For 18 crystals of space group I4/m, the table gives the density, lattice parameter a and band gap obtained from PBEsol calculations in ABINIT. Unlike the other columns, the mean atomic mass comes from the formula rather than from the calculations.

| crystal | mean atomic mass (u) | density (g/cm³) | a (Å) | band gap (eV) |
|---|---|---|---|---|
| HfTiPb2O6 | 73.68 | 9.54 | 5.637 | 2.175 |
| Ba2NbBiO6 | 67.25 | 7.19 | 5.993 | 2.221 |
| Sr2TaGaO6 | 52.19 | 7.15 | 5.534 | 4.199 |
| Sr2HfSnO6 | 56.84 | 7.09 | 5.693 | 4.127 |
| Sr2ZrPbO6 | 56.97 | 6.68 | 5.797 | 2.285 |
| Sr2TiPbO6 | 52.63 | 6.65 | 5.652 | 1.691 |
| Sr2ZrHfO6 | 54.09 | 6.64 | 5.717 | 3.905 |
| Sr2HfTiO6 | 49.76 | 6.58 | 5.590 | 2.774 |
| Sr2NbBiO6 | 57.31 | 6.53 | 5.841 | 2.149 |
| Sr2LiReO6 | 46.44 | 6.44 | 5.492 | 2.063 |
| In2Te5 | 123.95 | 6.20 | 7.981 | 0.728 |
| Ca2TaGaO6 | 42.68 | 6.20 | 5.409 | 4.420 |
| Ga2Te5 | 111.06 | 6.11 | 7.872 | 0.738 |
| Sr2ZrSnO6 | 48.12 | 5.93 | 5.713 | 4.057 |
| Sr2ZnMoO6 | 43.26 | 5.88 | 5.529 | 2.216 |
| Mg2HfTiO6 | 37.10 | 5.52 | 5.384 | 2.621 |
| Ca2ZnMoO6 | 33.75 | 4.88 | 5.418 | 2.182 |
| Ca2TiSnO6 | 34.27 | 4.83 | 5.454 | 3.181 |

Of all entries, In2Te5 shows the largest lattice parameter a and Mg2HfTiO6 the smallest, with 7.981 Å and 5.384 Å respectively. In general, a higher mean atomic mass goes with a larger lattice parameter a in this table. Compare HfTiPb2O6 and Sr2ZrHfO6. Although the mean atomic mass of HfTiPb2O6 is higher (73.68 u against 54.09 u), its lattice parameter a (5.637 Å) is smaller than the 5.717 Å of Sr2ZrHfO6. With PBEsol, calculated band gaps usually come out smaller than measured values.